Calculated values (PW91, GPAW) of the electron affinity, band gap and ionisation energy are listed for 7 films that contain arsenic. Structural relaxation was done separately, with PBE.

| crystal | crystal structure | film | electron affinity (eV) | band gap (eV) | ionisation energy (eV) |
|---|---|---|---|---|---|
| Cd2Si2SbAs3(11-20) | – | 8 Å, Sb at the surface | 4.34 | 0.244 | 4.6 |
| Al4Ga6Sb5As5(11-20) | – | 9 Å, As at the surface | 4.00 | 0.770 | 4.8 |
| AlGaAsN(11-20) | R3m | 7.1 Å | 4.12 | 0.782 | 4.9 |
| GaInSbAs(11-20) | P3m1 | 8.7 Å | 3.83 | 0.929 | 4.8 |
| AlAs(110) | zinc blende | 8.1 Å | 4.23 | 1.181 | 5.4 |
| AlIn2AsP2(11-20) | P3m1 | 8.3 Å | 3.83 | 1.440 | 5.3 |
| Ga5AsP4(100) | Imm2 | 3.9 Å | 3.70 | 1.891 | 5.6 |

Crystals with a larger band gap mostly have a higher ionisation energy as well. An exception: the band gap of GaInSbAs(11-20) is larger than that of AlGaAsN(11-20) (0.929 eV against 0.782 eV), but its ionisation energy is lower (4.8 eV against 4.9 eV). The band gap is largest for Ga5AsP4(100) (1.891 eV) and smallest for Cd2Si2SbAs3(11-20) (0.244 eV). Of the crystals, 3 contain antimony. Their mean band gap is 0.648 eV, against 1.324 eV for the others.